For 8 crystals of space group P4/mmm, we calculated the minimum direct gaps with PBE, using Quantum ESPRESSO, and the results are collected in the table below. The mean atomic mass is included for reference and is obtained from the formula alone, not from the calculations.

```
crystal    minimum direct gap (eV)  mean atomic mass (u)
Ca2TaAlO6                     2.41                 38.41
Sr2TaAlO6                     1.79                 47.92
Ba2TaAlO6                     1.43                 57.86
La2MgTiO6                     1.91                 44.60
NbInPb2O6                     1.76                 71.81
CaMgF4                        6.32                 23.40
La2AlTlO6                     0.91                 60.52
RbNaSn2I6                     0.44                110.73
```

In general, the mean atomic mass is lower where the minimum direct gap is larger, although the trend is not strict. An exception is NbInPb2O6: its minimum direct gap is larger than that of Ba2TaAlO6 (1.76 eV against 1.43 eV), yet its mean atomic mass is higher (71.81 u against 57.86 u). In the series Ca2TaAlO6 2.41 eV, Sr2TaAlO6 1.79 eV, Ba2TaAlO6 1.43 eV, where one element is replaced by the next one down its group, the minimum direct gap falls at each step.